Calculated band gap, mean nearest-neighbour distance and density across crystals that contain oxygen

For 9 crystals that contain oxygen, the table gives the band gap, mean nearest-neighbour distance and density that the unnamed code yields at the PBE level. The formula alone fixes the mean atomic mass, so the calculations do not affect it.

```
crystal,mean atomic mass (u),band gap (eV),mean nearest-neighbour distance (Å),density (g/cm³)
Mg2ZnO3 (P-3m1),27,2.9,2.13,4.57
ZnInTlO4 (R3m),64,0.0,2.10,7.50
ScAgO2 (P6_3/mmc),46,2.2,2.10,5.44
BaSrTi2O6 (Pm),42,2.3,2.05,5.39
IrMo3O8 (R-3),51,0.0,2.03,8.14
YNiO3 (Pnma),39,0.0,2.01,6.03
Ta2SbAsO8 (Pnn2),57,3.0,1.92,6.82
CuAuO2 (R-3m),73,0.0,1.91,8.25
Ga2P3H3O9 (P6_3/m),22,5.2,1.54,3.00
```

The table places CuAuO2 at the top in density, with 8.25 g/cm³, and Ga2P3H3O9 at the bottom, with 3.00 g/cm³. Crystals with a higher density mostly have a higher mean atomic mass as well. One exception involves IrMo3O8 and ZnInTlO4. The density of IrMo3O8 is higher (8.14 g/cm³ against 7.50 g/cm³), but its mean atomic mass is lower (51 u against 64 u). Although the atoms of ZnInTlO4 are heavier than those of IrMo3O8, ZnInTlO4 has the lower density. Density is mean atomic mass over volume per atom, and the volume per atom of ZnInTlO4 (14.18 Å³) exceeds that of IrMo3O8 (10.34 Å³). With PBE, volumes usually come out slightly large, and densities slightly small as a result.